**Point defects in crystals that contain iridium: density of states near the Fermi level and defect formation energy**

For 8 point defects in crystals that contain iridium we now have density of states near the Fermi level and defect formation energy, calculated at the r2SCAN level in GPAW. They are all in the table.

```json
[
  {"crystal": "Ir5Ru3", "crystal structure": "Amm2", "defect": "Ru-on-Ir antisite (site 3 of 3), cell of 32 atoms", "DOS within 0.4 eV of the Fermi level (states/eV per atom)": 1.0, "defect formation energy (eV)": -0.14},
  {"crystal": "PtIrMo6", "crystal structure": "Pm-3", "defect": "Ir-on-Pt antisite, cell of 32 atoms", "DOS within 0.4 eV of the Fermi level (states/eV per atom)": 1.1, "defect formation energy (eV)": -0.07},
  {"crystal": "Ir", "crystal structure": "fcc", "defect": "H interstitial, cell of 37 atoms", "DOS within 0.4 eV of the Fermi level (states/eV per atom)": 0.9, "defect formation energy (eV)": 1.04},
  {"crystal": "Ti2PdIrSi4", "crystal structure": "Pm", "defect": "Si interstitial, cell of 33 atoms", "DOS within 0.4 eV of the Fermi level (states/eV per atom)": 0.5, "defect formation energy (eV)": 1.43},
  {"crystal": "Zr2Ir", "crystal structure": "I4/mcm", "defect": "Ir interstitial, cell of 25 atoms", "DOS within 0.4 eV of the Fermi level (states/eV per atom)": 0.9, "defect formation energy (eV)": 2.19},
  {"crystal": "IrRu5", "crystal structure": "R32", "defect": "Ru vacancy (next to 3 Ir and 9 Ru), cell of 23 atoms", "DOS within 0.4 eV of the Fermi level (states/eV per atom)": 0.9, "defect formation energy (eV)": 2.61},
  {"crystal": "IrWO5", "crystal structure": "Amm2", "defect": "Ir-on-W antisite, cell of 28 atoms", "DOS within 0.4 eV of the Fermi level (states/eV per atom)": 0.3, "defect formation energy (eV)": 5.53},
  {"crystal": "Nb3Ir", "crystal structure": "Pm-3n", "defect": "Ir vacancy, cell of 31 atoms", "DOS within 0.4 eV of the Fermi level (states/eV per atom)": 0.8, "defect formation energy (eV)": 5.57}
]
```

In most cases the crystal with the higher density of states near the Fermi level has the lower defect formation energy. Not every pair follows it. For the Ru vacancy in IrRu5 the density of states near the Fermi level is 0.9 states/eV per atom and for the Si interstitial in Ti2PdIrSi4 it is 0.5 states/eV per atom, but the defect formation energy of the Ru vacancy in IrRu5 (2.61 eV) is higher than that of the Si interstitial in Ti2PdIrSi4 (1.43 eV). The Ir-on-Pt antisite in PtIrMo6 comes out with the highest density of states near the Fermi level, 1.1 states/eV per atom. The lowest density of states near the Fermi level belongs to the Ir-on-W antisite in IrWO5, at 0.3 states/eV per atom. The defect energies listed are for neutral defects, with the pure elements as the source and sink of atoms.